Computed distance to the site's neighbours and maximum gap near the Fermi level for a set of point defects in crystals that contain arsenic

Using the unnamed code at the PBE level, we calculated the distance to the site's neighbours and maximum gap near the Fermi level of 20 point defects in crystals that contain arsenic. The results are tabulated below.

```
crystal        crystal structure                      defect  mean distance to neighbours (Å)  max. gap near the Fermi level (eV)
Al5Sb2As2P                    Cm  Te-doped, cell of 30 atoms                             2.75                               1.123
Al2AsP                     P-4m2  Te-doped, cell of 32 atoms                             2.71                               1.403
AlGa2As2P                   P3m1  Te-doped, cell of 24 atoms                             2.71                               0.633
Ga2In2AsP3                  Cmm2  Sb-doped, cell of 32 atoms                             2.69                               0.294
Al2SbAs                       Cm                    4.17% Ge                             2.67                               0.359
AlInAs2                     Ima2  Cd-doped, cell of 32 atoms                             2.65                               0.285
Al4SbAs2P                  P-42m  Se-doped, cell of 32 atoms                             2.60                               0.575
Al2In5AsP6                  Imm2  Hg-doped, cell of 28 atoms                             2.58                               0.637
Ga3AsP2                       Cm   S-doped, cell of 36 atoms                             2.48                               0.942
Al7InAs2P6                    C2  Ge-doped, cell of 32 atoms                             2.48                               1.085
Al5As2P3                     R3m   S-doped, cell of 40 atoms                             2.46                               1.178
Ga5InAsP5                   P3m1                       5% Ti                             2.45                               0.290
Al4SbAsP2                     Pm                      25% Si                             2.45                               0.395
GaAs                 zinc blende  Si-doped, cell of 32 atoms                             2.41                               0.237
AlBAs2                     P-4m2                      25% Si                             2.40                               0.517
Al6As3P2N                   P31m  Er-doped, cell of 36 atoms                             2.29                               0.340
GaB5As6                       Cm  Si-doped, cell of 36 atoms                             2.05                               0.289
Al2Ga4As3P3                   Cm   C-doped, cell of 36 atoms                             2.05                               0.885
Fe2PbAs2H2O10               C2/m                    16.7% Pt                             2.03                               0.202
Sr3As2O8                    R-3m  Sn-doped, cell of 26 atoms                             1.95                               3.112
```

Sorting by distance to the site's neighbours does not bring the maximum gap near the Fermi level into any recognisable order.